**Calculated degree of spin polarisation near the Fermi level, maximum atomic spin moment and density of states near the Fermi level of crystals of two elements**

For 9 crystals of two elements, the degree of spin polarisation near the Fermi level, maximum atomic spin moment and density of states near the Fermi level were calculated with revPBE, using FLEUR. The values are given in the table below. The structures used here were obtained beforehand by relaxation with PBE.

| crystal | structure | degree of spin polarisation (%) | max. spin moment of an atom (μB) | DOS within 0.2 eV of the Fermi level (states/eV per atom) |
|---|---|---|---|---|
| Fe3Co | Cu3Au type | 71.3 | 2.651 | 1.25 |
| Fe3Pt | Cu3Au type | 65.1 | 2.791 | 1.09 |
| ScCo2 | cubic Laves | 53.6 | 1.178 | 1.08 |
| Co5Ru3 | P-6m2 | 44.5 | 1.796 | 1.06 |
| Co5Pd3 | P-6m2 | 57.1 | 1.923 | 1.05 |
| FePd | P4/mmm | 61.0 | 3.034 | 0.68 |
| CoAg | P-3m1 | 49.3 | 1.804 | 0.59 |
| MnGe2 | I4/mcm | 14.9 | 1.759 | 0.54 |
| CoCu | P-3m1 | 40.1 | 1.705 | 0.53 |

As a rule, the crystals with the higher density of states near the Fermi level are also those with the higher degree of spin polarisation near the Fermi level. This does not hold for ScCo2 and FePd. The density of states near the Fermi level of ScCo2 is higher (1.08 states/eV per atom against 0.68 states/eV per atom), but its degree of spin polarisation near the Fermi level is lower (53.6 % against 61.0 %). In this set, the density of states near the Fermi level is highest for Fe3Co and lowest for CoCu, with values of 1.25 states/eV per atom and 0.53 states/eV per atom.